For 11 crystals of space group Amm2 I computed the bulk modulus and volume per atom with PBE in GPAW 26.7.0, and the results are collected in the table below. The mean atomic mass is included for reference and follows from the formula, not from any calculation.

```json
[
  {"crystal": "Na4Ag2SbAs", "mean atomic mass (u)": 63.05, "bulk modulus (GPa)": 26.25, "volume per atom (Å³)": 25.18},
  {"crystal": "Ge7Pb", "mean atomic mass (u)": 89.45, "bulk modulus (GPa)": 51.54, "volume per atom (Å³)": 26.25},
  {"crystal": "TiTaGe2", "mean atomic mass (u)": 93.52, "bulk modulus (GPa)": 144.45, "volume per atom (Å³)": 16.70},
  {"crystal": "Ga3InSb3As", "mean atomic mass (u)": 95.52, "bulk modulus (GPa)": 46.71, "volume per atom (Å³)": 29.84},
  {"crystal": "MgZn2CdO4", "mean atomic mass (u)": 41.43, "bulk modulus (GPa)": 104.99, "volume per atom (Å³)": 13.94},
  {"crystal": "FeCoB2", "mean atomic mass (u)": 34.10, "bulk modulus (GPa)": 300.70, "volume per atom (Å³)": 7.92},
  {"crystal": "Ba2AlAs", "mean atomic mass (u)": 94.14, "bulk modulus (GPa)": 28.78, "volume per atom (Å³)": 34.25},
  {"crystal": "Ga3InSb2As2", "mean atomic mass (u)": 89.67, "bulk modulus (GPa)": 49.28, "volume per atom (Å³)": 28.34},
  {"crystal": "Ga3InSbAs3", "mean atomic mass (u)": 83.81, "bulk modulus (GPa)": 52.49, "volume per atom (Å³)": 26.90},
  {"crystal": "Al4SbAs3", "mean atomic mass (u)": 56.81, "bulk modulus (GPa)": 61.56, "volume per atom (Å³)": 25.14},
  {"crystal": "ZrTiPb2O6", "mean atomic mass (u)": 64.95, "bulk modulus (GPa)": 62.50, "volume per atom (Å³)": 14.14}
]
```

Looking at the bulk modulus, the extremes are FeCoB2 at 300.70 GPa and Na4Ag2SbAs at 26.25 GPa. Crystals with a larger volume per atom tend to have a lower bulk modulus, though the trend is not strict.

One pair that goes against the trend is Ga3InSb2As2 and Na4Ag2SbAs. The volume per atom is 28.34 Å³ for Ga3InSb2As2 and 25.18 Å³ for Na4Ag2SbAs, while the bulk modulus is 49.28 GPa and 26.25 GPa, so the bulk modulus of Ga3InSb2As2 is higher despite its larger volume per atom. Splitting the table, the 6 crystals that contain arsenic come to a mean bulk modulus of 44.18 GPa, and the others to 132.84 GPa.